**Crystals of space group Fmmm, degree of spin polarisation near the Fermi level and lattice parameter b**

The table below lists 10 crystals of space group Fmmm with their degree of spin polarisation near the Fermi level and lattice parameter b. All values were calculated with PBEsol in GPAW 26.7.0.

```
crystal   degree of spin polarisation (%)   b (Å)
MnHg2Pb2                             12.3  8.8756
CoNiB                                17.3  6.9505
Co7Ir                                36.9  7.0666
CoPdB                                46.0  7.2630
MnHg2Ge2                             46.2  7.3668
MnHg2Sn2                             51.2  8.1718
CoPtB                                52.4  7.2476
Co7Rh                                59.8  7.0542
Co7Pd                                73.2  7.0638
MnGa2Hg2                             81.5  7.5543
```

If you sort the crystals by lattice parameter b, the degree of spin polarisation near the Fermi level does not rise or fall in any clear pattern. Of all crystals here, MnHg2Pb2 comes out with the lowest degree of spin polarisation near the Fermi level, 12.3 %. At the other end is MnGa2Hg2, with 81.5 %. The series CoNiB 17.3 %, CoPdB 46.0 %, CoPtB 52.4 % shows a steady rise in the degree of spin polarisation near the Fermi level as the element moves down the group.